### Distance to the site's neighbours and change in volume per atom for a set of point defects in crystals that contain caesium

Here we list distance to the site's neighbours and change in volume per atom for 14 point defects in crystals that contain caesium. The calculations used PBE and were run in VASP 6.6.1.

```
crystal,crystal structure,defect,mean distance to neighbours (Å),change in volume (%)
CsAgF3,I4/mcm,16.7% Cl,2.4072,14.535
CsAlO2,Fd-3m,"Zn-doped, cell of 32 atoms",1.9531,1.927
Cs2InAgBr6,I4/mmm,"I-doped, cell of 30 atoms",2.9115,1.727
Cs2PtCl6,Fm-3m,"Te-doped, cell of 36 atoms",2.6332,0.839
CsK3Hg4Sb4,P2/m,12.5% In,2.8442,0.613
CsMgCl3,P6_3/mmc,"Ba-doped, cell of 30 atoms",3.7388,0.148
CsY2AsC,P4mm,"12.5% Ca, +1% biaxial strain in the (001) plane",2.5930,0.009
CsBi2,cubic Laves,"Cd-doped, cell of 24 atoms",3.4725,-0.292
Cs2ZnBr4,Pnma,"Cl-doped, cell of 28 atoms",2.2938,-0.658
CsLiTeO4,I-4,"V-doped, cell of 28 atoms",1.7255,-0.796
Cs2SnI6,Fm-3m,"Ge-doped, cell of 36 atoms",2.7926,-1.151
CsCaYTe3,Cmcm,"S-doped, cell of 36 atoms",2.7771,-1.521
CsCdF3,R-3m,"Ca-doped, +3% biaxial strain in the (111) plane, cell of 40 atoms",2.9978,-1.569
CsO2,I4/mmm,"Ba-doped, cell of 24 atoms",2.8303,-5.164
```

The change in volume per atom is largest for CsAgF3 with 16.7% Cl and smallest for Ba-doped CsO2. The values are 14.535 % and -5.164 %. Knowing the change in volume per atom of a crystal here does not help predict its distance to the site's neighbours.